Density and mean nearest-neighbour distance of crystals that contain zirconium

For 12 crystals that contain zirconium, the table reports density and mean nearest-neighbour distance as obtained from calculations with r2SCAN+rVV10. These calculations were carried out in the unnamed code.

| crystal | density (g/cm³) | mean nearest-neighbour distance (Å) |
|---|---|---|
| ZrGe3O8 (Cmmm) | 6.0 | 1.9072 |
| Sr2ZrTiO6 (P4mm) | 5.2 | 2.1126 |
| Zr3TiO8 (I4/mmm) | 5.9 | 2.1402 |
| Zr3Si4Ge4C3 (R3m) | 5.0 | 2.1905 |
| Ba4MgZr5O15 (Cmmm) | 5.8 | 2.2237 |
| Ba3Zr2O7 (I4/mmm) | 6.1 | 2.2566 |
| Zr2Pb2N3F3 (Pmmm) | 7.8 | 2.2593 |
| Ba4Zr5PbO15 (Cmmm) | 6.6 | 2.2616 |
| BaZrO3 (cubic perovskite) | 6.2 | 2.2704 |
| ZrN (rock salt) | 7.3 | 2.2878 |
| Zr8C3N5 (C2/m) | 7.0 | 2.3016 |
| ZrHf2Se5S (P3m1) | 6.5 | 2.6484 |

Across the table, the density is highest for Zr2Pb2N3F3 and lowest for Zr3Si4Ge4C3. The two values are 7.8 g/cm³ and 5.0 g/cm³. Where the density is higher, the mean nearest-neighbour distance is usually larger as well. Zr2Pb2N3F3 runs against this tendency when compared with ZrHf2Se5S. Its density is higher, with 7.8 g/cm³ as opposed to 6.5 g/cm³. Its mean nearest-neighbour distance, however, is smaller, with 2.2593 Å as opposed to 2.6484 Å. The 3 crystals that contain nitrogen have a mean density of 7.4 g/cm³. The remaining crystals average 5.9 g/cm³.